Net spin moment per atom and surface energy of films with (100) faces

For this part of the report, 8 films with (100) faces were calculated with PBEsol in the unnamed plane-wave code, and their net spin moment per atom and surface energy are given in the table.

```
crystal,crystal structure,film,net moment per atom (μB),surface energy (J/m²)
Fe2B(100),I4/mcm,5.0 Å,1.31,3.7
FeNi3(100),I4/mmm,7.0 Å,1.23,2.7
MgMnGe(100),P4/nmm,9.6 Å,0.73,1.5
YMnAl(100),P4/nmm,8.4 Å,0.81,1.5
TiCrO4(100),Pmn2_1,7.3 Å,0.33,1.3
BaFe2As2(100),I4/mmm,7.8 Å,0.52,1.2
VO2(100),rutile,11.3 Å,0.33,0.7
VMnO4(100),Cmmm,6.3 Å,0.58,0.6
```

I found that a larger net spin moment per atom usually went together with a higher surface energy. This did not hold for VMnO4(100) and TiCrO4(100). The net spin moment per atom of VMnO4(100) was larger, 0.58 μB against 0.33 μB, yet its surface energy was lower, 0.6 J/m² against 1.3 J/m². The mean surface energy was 2.5 J/m² for the 3 crystals that contain iron and 1.1 J/m² for the remaining ones. Of all the crystals in the table, Fe2B(100) had the highest surface energy (3.7 J/m²), and VMnO4(100) had the lowest surface energy (0.6 J/m²).